Calculated volume per atom and Debye temperature of crystals that contain nickel

We ran SevenNet-l3i5 calculations in SevenNet for 20 crystals that contain nickel. The table gives the resulting volume per atom and Debye temperature for each of them.

```
crystal              volume per atom (Å³)  elastic Debye temperature (K)
Ba2CoNiTe4 (P4mm)                  29.483                         153.39
Ni2AgSn2 (P3m1)                    17.397                         230.09
CoNi2Sn2S2 (C2/m)                  16.449                         252.18
Hf2NiPtSi4 (Pm)                    16.301                         257.79
AlNi2Cu3AgSn (Pmm2)                13.769                         284.15
MnFe2Ni2Pd (Cm)                    12.549                         326.09
CoNi2IrSi4 (Pm)                    12.740                         344.18
Al7Co4NiPt2 (Pm)                   12.576                         347.65
FeNi2Pt (Pmm2)                     12.464                         349.05
MnCoNi3Pt3 (P-4m2)                 13.032                         349.67
Ni3IrSi4 (Pm)                      12.875                         362.83
FeCoNiPt (Pmmm)                    12.261                         367.10
Al3NiRu (I4mm)                     13.375                         371.48
MnCoNi3Pd3 (Pmm2)                  12.943                         377.04
Fe3Ni8Au (Pmmm)                    11.709                         383.13
AlNi (CsCl type)                   12.022                         405.26
Fe2Ni (I4/mmm)                     11.566                         408.31
Co3NiCu4 (Pm)                      11.290                         410.20
Co3Ni2Cu3 (P2/m)                   11.138                         424.63
Fe2CoNi (Pmmm)                     11.429                         427.45
```

There is a general tendency for a larger volume per atom to come with a lower Debye temperature, with some exceptions. An exception to this trend shows up with Al3NiRu and MnFe2Ni2Pd. Although Al3NiRu has the larger volume per atom of the two (13.375 Å³ against 12.549 Å³), its Debye temperature is higher, at 371.48 K against 326.09 K. The largest volume per atom belongs to Ba2CoNiTe4 and the smallest volume per atom to Co3Ni2Cu3, with 29.483 Å³ and 11.138 Å³ respectively.